Using SIESTA 5.4.2 at the PBE+D3 level, I obtained the formation energy and volume per atom for 13 crystals of space group Cm, as tabulated below.

| crystal | formation energy (eV/atom) | volume per atom (Å³) |
|---|---|---|
| AlGaIn2Sb4 | −0.13 | 32.754 |
| Al4SbAsP2 | −0.44 | 23.570 |
| Mg2ZnCd3O6 | −1.77 | 14.301 |
| Ga5InSb3As3 | −0.21 | 27.664 |
| In4SbAsP2 | −0.19 | 29.394 |
| AlGaInSb3 | −0.14 | 31.824 |
| Cd3HgTeS3 | −0.54 | 27.593 |
| Mg3ZnSe4 | −1.12 | 25.659 |
| Ga4SbAsP2 | −0.30 | 23.707 |
| Mg3HgTeS3 | −1.08 | 25.718 |
| BiSbTe2Se | −0.26 | 32.347 |
| In3Sb3Te8Se | −0.25 | 31.641 |
| Sb4SeS5 | −0.32 | 25.397 |

In terms of formation energy, AlGaIn2Sb4 (−0.13 eV/atom) and Mg2ZnCd3O6 (−1.77 eV/atom) mark the two ends of the set. I observe a tendency for the formation energy to increase along with the volume per atom, with some exceptions.

Compare Cd3HgTeS3 and Ga4SbAsP2. The volume per atom of Cd3HgTeS3 is larger (27.593 Å³ against 23.707 Å³), but its formation energy is lower (−0.54 eV/atom against −0.30 eV/atom), contrary to the tendency. For Mg3ZnSe4 and Sb4SeS5, the formation energies (−1.12 eV/atom and −0.32 eV/atom) differ clearly, although the volumes per atom (25.659 Å³ and 25.397 Å³) are nearly the same. The series Al4SbAsP2 −0.44 eV/atom, Ga4SbAsP2 −0.30 eV/atom, In4SbAsP2 −0.19 eV/atom shows a steady rise in formation energy from one member to the next. Averaged over the 3 crystals that contain magnesium, the formation energy is −1.32 eV/atom. The remaining crystals average −0.28 eV/atom.